We calculated the volume per atom and band gap of 15 crystals of space group P-43m that contain nitrogen with PBE. The runs were done in Quantum ESPRESSO. The table shows the results. Note on the mean atomic mass: it is taken from the formula. It was not calculated.

| crystal | volume per atom (Å³) | band gap (eV) | mean atomic mass (u) |
|---|---|---|---|
| Al3BN4 | 9.39 | 3.4 | 18.5 |
| B4P3N | 10.21 | 0.6 | 18.8 |
| Co4N | 10.48 | 0.0 | 49.9 |
| Fe4N | 11.32 | 0.0 | 47.5 |
| Ga3InN4 | 12.74 | 0.9 | 47.5 |
| Al4PN3 | 12.85 | 0.0 | 22.6 |
| Ga4PN3 | 13.81 | 0.0 | 44.0 |
| Ga4SbN3 | 15.57 | 0.0 | 55.3 |
| ScIn3N4 | 15.72 | 1.1 | 55.7 |
| Y3AlN4 | 16.21 | 0.7 | 43.7 |
| Ga4P3N | 18.30 | 0.0 | 48.2 |
| In4AsN3 | 18.88 | 0.0 | 72.0 |
| Al4Sb3N | 23.53 | 0.0 | 60.9 |
| In4P3N | 23.54 | 0.0 | 70.8 |
| In4Sb3N | 30.14 | 0.0 | 104.8 |

The volume per atom is largest for In4Sb3N (30.14 Å³) and smallest for Al3BN4 (9.39 Å³). Crystals with a higher mean atomic mass mostly have a larger volume per atom. Compare Co4N and Y3AlN4. Co4N has a higher mean atomic mass, 49.9 u against 43.7 u. Yet its volume per atom is smaller, 10.48 Å³ against 16.21 Å³. The mean volume per atom is 23.08 Å³ for the crystals that contain antimony. There are 3 of them. The mean for all other crystals is 14.45 Å³.